I computed the outward shift of the neighbours, maximum shift of a host atom and defect formation energy of 10 point defects in crystals that contain antimony at the PET-OMAD-S level with UPET, and the table below summarizes the values.

| crystal | crystal structure | defect | mean outward shift of neighbours (Å) | max. shift of a host atom (Å) | defect formation energy (eV) |
|---|---|---|---|---|---|
| Al2GaSb3 | P3m1 | Ga vacancy, cell of 23 atoms | -0.258 | 0.42 | 2.30 |
| Ga3Sb2As | I-4m2 | As-on-Sb antisite, cell of 30 atoms | -0.130 | 0.14 | -0.33 |
| Al5GaSb2As4 | Cm | Sb vacancy (next to 3 Al and 1 Ga), cell of 23 atoms | -0.125 | 0.75 | 2.88 |
| Au5Sb | R32 | Sb vacancy, cell of 23 atoms | -0.091 | 0.11 | 0.67 |
| Cu2Sb | P4/nmm | Cu-on-Sb antisite, cell of 24 atoms | -0.070 | 0.14 | 0.89 |
| Al3SbAs2 | P3m1 | Al-on-Sb antisite, cell of 24 atoms | -0.061 | 0.14 | 2.22 |
| AlIn2Sb2As | P3m1 | As-on-In antisite (next to 4 Sb), cell of 24 atoms | -0.039 | 0.04 | 0.95 |
| LaAgSb2 | P4/nmm | Ag vacancy, cell of 31 atoms | -0.024 | 0.08 | 0.76 |
| TiSb2 | I4/mcm | Sb-on-Ti antisite, cell of 24 atoms | 0.100 | 0.16 | 1.40 |
| La2CuPdSb4 | P-4m2 | Sb-on-Cu antisite, cell of 32 atoms | 0.316 | 0.37 | 0.97 |

In this set, the maximum shift of a host atom is largest for the Sb vacancy in Al5GaSb2As4 and smallest for the As-on-In antisite in AlIn2Sb2As. There is a general tendency for the maximum shift of a host atom to be larger when the defect formation energy is higher. The tendency does not hold for the As-on-In antisite in AlIn2Sb2As and the As-on-Sb antisite in Ga3Sb2As. The defect formation energy of the As-on-In antisite in AlIn2Sb2As is higher (0.95 eV, against -0.33 eV for the As-on-Sb antisite in Ga3Sb2As). Its maximum shift of a host atom is smaller (0.04 Å, against 0.14 Å). The 3 crystals that contain gallium have a mean maximum shift of a host atom of 0.44 Å, compared with 0.15 Å for the others. The defect energies are for neutral defects, taking the pure elements as the source and sink of exchanged atoms.